Calculated values of densities of states near the Fermi level follow for 9 crystals of space group P3m1. Method: PBEsol. Program: FLEUR MaX-R8.1. Geometry relaxation was done with a different method, r2SCAN, before these calculations. Mean atomic mass comes from the chemical formula, not from the calculations.

```
crystal      mean atomic mass (u)  DOS within 0.2 eV of the Fermi level (states/eV per atom)
AlIn2Bi3                    147.3                                                       0.07
Al4Ir2Ru2Mo                  87.8                                                       0.74
Ga3SbAsP                     72.8                                                       0.03
Ga3AsN2                      52.0                                                       0.11
Si5Ge2Sn                     50.5                                                       0.12
LaZnAuAs2                   110.2                                                       0.07
ZrHfTiN3                     59.9                                                       0.35
CoNi2W2Si4                   72.9                                                       0.33
Cu2AsCl                      59.4                                                       0.42
```

Al4Ir2Ru2Mo has the highest density of states near the Fermi level in the table, at 0.74 states/eV per atom. Ga3SbAsP has the lowest, at 0.03 states/eV per atom. Knowing the mean atomic mass of a crystal in this table does not help predict its density of states near the Fermi level. Ga3SbAsP (72.8 u) and CoNi2W2Si4 (72.9 u) are close in mean atomic mass. Their density of states near the Fermi level values, 0.03 states/eV per atom and 0.33 states/eV per atom, are well apart.